The volume per atom and density of crystals of space group Pnma

This table holds calculated values of the volume per atom and density for 13 crystals of space group Pnma, obtained with PBE in VASP. The mean atomic mass in the table is not a result of the calculations but follows from the formula.

| crystal | volume per atom (Å³) | mean atomic mass (u) | density (g/cm³) |
|---|---|---|---|
| LiF | 8.3 | 12.97 | 2.6 |
| MgO | 11.3 | 20.15 | 3.0 |
| Na | 38.4 | 22.99 | 1.0 |
| BaH2 | 18.8 | 46.45 | 4.1 |
| NbH | 10.4 | 46.96 | 7.5 |
| NaRh | 19.8 | 62.95 | 5.3 |
| BaZrS3 | 25.4 | 64.95 | 4.3 |
| BaH | 28.1 | 69.17 | 4.1 |
| PbHBrO | 19.8 | 76.03 | 6.4 |
| WP | 14.6 | 107.41 | 12.2 |
| CdTe | 41.7 | 120.00 | 4.8 |
| ZrBiBr | 29.8 | 126.70 | 7.1 |
| PtGe | 16.9 | 133.86 | 13.2 |

Where the mean atomic mass is higher, the density is mostly higher too. An exception is CdTe: its mean atomic mass of 120.00 u is higher than that of NbH (46.96 u), while its density of 4.8 g/cm³ is lower than that of NbH (7.5 g/cm³). What makes CdTe less dense than NbH is the space its atoms occupy, 41.7 Å³ per atom against 10.4 Å³. This more than compensates for their higher mean mass. The same happens for BaH and NaRh. Here BaH has the higher mean atomic mass of the two, 69.17 u against 62.95 u for NaRh, and yet its density is lower, at 4.1 g/cm³ compared with 5.3 g/cm³. Heavier atoms alone would make BaH denser than NaRh. The larger room they take up, 28.1 Å³ per atom compared with 19.8 Å³, reverses this and makes BaH the less dense of the two.